# Calculated change in volume per atom and substitution energy of point defects in crystals that contain zirconium

Listed here are 19 point defects in crystals that contain zirconium together with their change in volume per atom and substitution energy, each value having been calculated at the PBE+D3(BJ) level in VASP 6.6.1.

```
crystal	crystal structure	defect	change in volume (%)	substitution energy (eV)
ZrHf3Te3Se5	Pm	I-doped, cell of 24 atoms	1.74	0.16
ZrS2	CdI2 type	P-doped, cell of 27 atoms	-1.56	2.64
ZrMoS4	P-6m2	I-doped, −1.6% biaxial strain in the (0001) plane, cell of 24 atoms	3.52	0.35
ZrTiS4	P-3m1	Br-doped, cell of 24 atoms	1.02	-0.11
ZrCl3	P6_3/mcm	Hf-doped, cell of 24 atoms	-0.27	0.16
ZrSnSe3S	Cm	Nb-doped, cell of 36 atoms	-1.42	1.94
ZrHfSe2S2	P-3m1	Cl-doped, cell of 24 atoms	0.00	-0.23
ZrSnTe4	P-3m1	Nb-doped, cell of 24 atoms	-1.16	-0.53
ZrHfTe3Se	P3m1	Br-doped, cell of 36 atoms	-0.02	-0.86
ZrSn2Se5S	P3m1	Bi-doped, cell of 36 atoms	0.98	0.93
Zr2HfSe6	P-3m1	Sc-doped, cell of 36 atoms	-1.15	-0.02
ZrHf3Se8	P-3m1	Cl-doped, cell of 36 atoms	-0.54	-0.47
ZrSnSe2S2	P3m1	As-doped, cell of 24 atoms	0.09	1.83
ZrTiSe4	P2/m	La-doped, +2.4% biaxial strain in the (100) plane, cell of 24 atoms	-0.09	0.22
ZrSnTeSe3	P3m1	Bi-doped, cell of 24 atoms	1.53	0.80
ZrTiSe2S2	Pm	As-doped, cell of 24 atoms	-0.90	2.22
ZrHfSeS3	P3m1	Sb-doped, cell of 36 atoms	0.38	2.60
ZrHfTiSe6	P3m1	Sb-doped, cell of 36 atoms	1.37	4.11
ZrNCl	R-3m	Br-doped, cell of 24 atoms	1.32	0.34
```

Among the crystals in the table, Sb-doped ZrHfTiSe6 has the highest substitution energy, at 4.11 eV, while Br-doped ZrHfTe3Se has the lowest, at −0.86 eV. No clear relation between the change in volume per atom and the substitution energy appears in this table.

The defects are neutral, and their energies refer to atoms exchanged with the pure elements.